## Ionisation energy, electron affinity and band gap of films with (11-20) faces

The table lists the ionisation energy, electron affinity and band gap of 7 films with (11-20) faces, all calculated with PBE0@PBE in GPAW. We take the geometries from an earlier relaxation with PBE.

| crystal | crystal structure | film | ionisation energy (eV) | electron affinity (eV) | band gap (eV) |
|---|---|---|---|---|---|
| MgZnTe2(11-20) | P3m1 | 13.4 Å | 6.40 | 3.058 | 3.341 |
| NaHClF(11-20) | R3m | 10.2 Å | 8.42 | 1.501 | 6.917 |
| GaAlN2(11-20) | P3m1 | 9.5 Å | 7.08 | 2.881 | 4.204 |
| Sr2ClF3(11-20) | R3m | 4.2 Å | 8.32 | 1.065 | 7.252 |
| Mg2PBr(11-20) | R3m | 12.7 Å | 5.97 | 3.571 | 2.394 |
| Li2NbBiO6(11-20) | R-3 | 7.9 Å | 8.76 | 5.669 | 3.091 |
| MgZnSe2(11-20) | P3m1 | 4.1 Å | 7.33 | 2.777 | 4.552 |

The electron affinity and the band gap mostly move in opposite directions in this table. Li2NbBiO6(11-20) and Mg2PBr(11-20) run against this trend: Li2NbBiO6(11-20) has the larger electron affinity (5.669 eV against 3.571 eV), yet its band gap is larger, 3.091 eV against 2.394 eV. Sr2ClF3(11-20) has the smallest electron affinity of the set and Li2NbBiO6(11-20) the largest, with 1.065 eV and 5.669 eV.